## A table of Debye temperature, density and bulk modulus for crystals that contain silicon

Here, 11 crystals that contain silicon are listed with their Debye temperature, density and bulk modulus. Each value was computed with SevenNet-0 in SevenNet.

```json
[
  {"crystal": "Hf2SiSnO8", "structure": "Pmmm", "elastic Debye temperature (K)": 517.80, "density (g/cm³)": 7.58, "bulk modulus (GPa)": 223.38},
  {"crystal": "Hf2SiGeO8", "structure": "P2/m", "elastic Debye temperature (K)": 585.56, "density (g/cm³)": 7.55, "bulk modulus (GPa)": 227.14},
  {"crystal": "HfTiSiGeO8", "structure": "Imm2", "elastic Debye temperature (K)": 656.31, "density (g/cm³)": 6.14, "bulk modulus (GPa)": 220.90},
  {"crystal": "SnSiO4", "structure": "Pmmm", "elastic Debye temperature (K)": 668.63, "density (g/cm³)": 5.63, "bulk modulus (GPa)": 219.32},
  {"crystal": "Zr2SiGeO8", "structure": "I-4m2", "elastic Debye temperature (K)": 600.54, "density (g/cm³)": 4.83, "bulk modulus (GPa)": 192.81},
  {"crystal": "MgSiGeSnN4", "structure": "P1", "elastic Debye temperature (K)": 456.24, "density (g/cm³)": 4.80, "bulk modulus (GPa)": 106.83},
  {"crystal": "La2SiGeO7", "structure": "Cm", "elastic Debye temperature (K)": 362.23, "density (g/cm³)": 4.74, "bulk modulus (GPa)": 105.87},
  {"crystal": "Si4Ge5Sn", "structure": "Cm", "elastic Debye temperature (K)": 278.52, "density (g/cm³)": 4.27, "bulk modulus (GPa)": 64.66},
  {"crystal": "SiGe", "structure": "Imm2", "elastic Debye temperature (K)": 348.02, "density (g/cm³)": 3.79, "bulk modulus (GPa)": 69.70},
  {"crystal": "K2Si2Sn2O7", "structure": "P-3m1", "elastic Debye temperature (K)": 333.13, "density (g/cm³)": 3.73, "bulk modulus (GPa)": 43.66},
  {"crystal": "SiO2", "structure": "Pna2_1", "elastic Debye temperature (K)": 510.57, "density (g/cm³)": 2.13, "bulk modulus (GPa)": 19.84}
]
```

The density ranges from 2.13 g/cm³ for SiO2 to 7.58 g/cm³ for Hf2SiSnO8. Most crystals with a higher bulk modulus also show a higher density. This does not have to hold for every pair.

The trend does not hold for Hf2SiGeO8 and Hf2SiSnO8. Hf2SiGeO8 has a bulk modulus of 227.14 GPa, while Hf2SiSnO8 has 223.38 GPa. However, Hf2SiGeO8 has a density of 7.55 g/cm³, which is lower than the 7.58 g/cm³ of Hf2SiSnO8. The 3 crystals that contain hafnium have a mean density of 7.09 g/cm³. The other crystals have a mean density of 4.24 g/cm³.